# Outward shift of the neighbours, maximum shift of a host atom and defect formation energy across point defects in crystals that contain gallium

For 9 point defects in crystals that contain gallium, we calculated the outward shift of the neighbours, maximum shift of a host atom and defect formation energy with r2SCAN, using GPAW, and collect the results here.

```
crystal      crystal structure                                                       defect  mean outward shift of neighbours (Å)  max. shift of a host atom (Å)  defect formation energy (eV)
AlGa2In2As5                 Cm         As vacancy (next to 3 Ga and 1 In), cell of 29 atoms                                 −0.20                            1.0                         3.296
Al2GaBAs4                   Pm                                 Ga vacancy, cell of 31 atoms                                 −0.20                            0.3                         3.363
AlGa2Sb3                    Pm                   Sb vacancy (site 4 of 6), cell of 23 atoms                                 −0.18                            0.5                         3.233
AlGa2As3                Cmc2_1  Al-on-As antisite (next to 1 Al and 3 Ga), cell of 24 atoms                                  0.05                            0.1                         3.017
AlGa2Sb2As                P3m1         Sb vacancy (next to 3 Al and 1 Ga), cell of 23 atoms                                 −0.18                            0.7                         3.485
Ga3AlAs4                  P3m1                   As vacancy (site 1 of 4), cell of 31 atoms                                 −0.15                            0.5                         4.186
GaB5As6                   Pmm2                    B vacancy (site 3 of 3), cell of 23 atoms                                  0.06                            0.1                         2.333
GaSe                         –                          Ga vacancy, sheet, cell of 35 atoms                                 −0.61                            1.2                         1.889
GaRu                 CsCl type                                 Ru vacancy, cell of 31 atoms                                 −0.01                            0.0                         0.680
```

On the whole, entries whose maximum shift of a host atom is larger show a smaller outward shift of the neighbours. Despite a maximum shift of a host atom of 0.7 Å, larger than the 0.3 Å of the Ga vacancy in Al2GaBAs4, the Sb vacancy in AlGa2Sb2As has an outward shift of the neighbours of −0.18 Å, which is larger than the −0.20 Å of the Ga vacancy in Al2GaBAs4. The largest outward shift of the neighbours in the table belongs to the B vacancy in GaB5As6 (0.06 Å), the smallest to the Ga vacancy in GaSe (−0.61 Å).